A table of 13 crystals of space group P2_1/m is given below, with the formation energy and band gap of each. These quantities were computed with PBE+D3(BJ), and Quantum ESPRESSO 7.5 was used for the calculations.

| crystal | formation energy (eV/atom) | band gap (eV) |
|---|---|---|
| BiSbS3 | -0.42 | 0.46 |
| CdPbO2 | -0.93 | 0.85 |
| InBiSe3 | -0.44 | 0.39 |
| CdSnO2 | -1.12 | 0.49 |
| AuSO3 | -0.39 | 0.28 |
| SbP2 | 0.14 | 0.00 |
| SbAsO4 | -1.24 | 3.22 |
| Tl4O3 | -0.63 | 0.68 |
| In4O3 | -0.98 | 0.00 |
| Ga4O3 | -1.08 | 0.00 |
| BiSbTe2Se | -0.24 | 0.00 |
| Al4O3 | -1.85 | 0.00 |
| In2SeS | -0.53 | 0.69 |

In this table, band gap and formation energy are not related in any clear way.